# Lattice parameter a and density of crystals of space group Pbca

I ran PET-OMAD-S calculations in UPET for 10 crystals of space group Pbca, and the table collects their lattice parameter a and density. I took the mean atomic mass straight from the formula, not from the calculations.

```json
[
  {"crystal": "WO2", "mean atomic mass (u)": 71.95, "a (Å)": 4.713, "density (g/cm³)": 10.90},
  {"crystal": "HfO2", "mean atomic mass (u)": 70.16, "a (Å)": 5.134, "density (g/cm³)": 10.26},
  {"crystal": "AuSn2", "mean atomic mass (u)": 144.80, "a (Å)": 6.895, "density (g/cm³)": 10.07},
  {"crystal": "ZnBi", "mean atomic mass (u)": 137.18, "a (Å)": 6.326, "density (g/cm³)": 8.69},
  {"crystal": "CdAs", "mean atomic mass (u)": 93.67, "a (Å)": 5.955, "density (g/cm³)": 6.67},
  {"crystal": "ZnSb", "mean atomic mass (u)": 93.57, "a (Å)": 6.137, "density (g/cm³)": 6.55},
  {"crystal": "NbO2", "mean atomic mass (u)": 41.63, "a (Å)": 5.220, "density (g/cm³)": 5.98},
  {"crystal": "GeO2", "mean atomic mass (u)": 34.88, "a (Å)": 5.007, "density (g/cm³)": 5.92},
  {"crystal": "PdS2", "mean atomic mass (u)": 56.85, "a (Å)": 5.461, "density (g/cm³)": 5.07},
  {"crystal": "TiO2", "mean atomic mass (u)": 26.62, "a (Å)": 5.114, "density (g/cm³)": 4.16}
]
```

Crystals with a larger lattice parameter a mostly have a higher mean atomic mass as well, though not in every case. One case against the trend: for NbO2 the lattice parameter a is 5.220 Å and the mean atomic mass is 41.63 u, for WO2 the lattice parameter a is 4.713 Å and the mean atomic mass is 71.95 u. The larger lattice parameter a here comes with the lower mean atomic mass.